### Data set of crystals of space group R3c: band gap and lattice parameter c

The table below gives band gap and lattice parameter c for 8 crystals of space group R3c, calculated with r2SCAN+rVV10 using the unnamed plane-wave code.

| crystal | band gap (eV) | c (Å) |
|---|---|---|
| MgSiO3 | 6.505 | 12.39 |
| LiTaO3 | 4.383 | 13.77 |
| MgPbO3 | 1.358 | 14.27 |
| ScAlO3 | 5.260 | 13.10 |
| AlInS3 | 2.264 | 16.84 |
| LiNbO3 | 3.998 | 13.84 |
| MgHfO3 | 5.882 | 14.16 |
| GaBiO3 | 3.530 | 13.63 |

The largest band gap here is that of MgSiO3, 6.505 eV, and the smallest is that of MgPbO3, 1.358 eV. Across the table, a larger lattice parameter c tends to go with a smaller band gap. MgHfO3 and GaBiO3 are an example where the tendency fails: the lattice parameter c of MgHfO3 is larger (14.16 Å against 13.63 Å), and still its band gap, 5.882 eV, is larger than the 3.530 eV found for GaBiO3.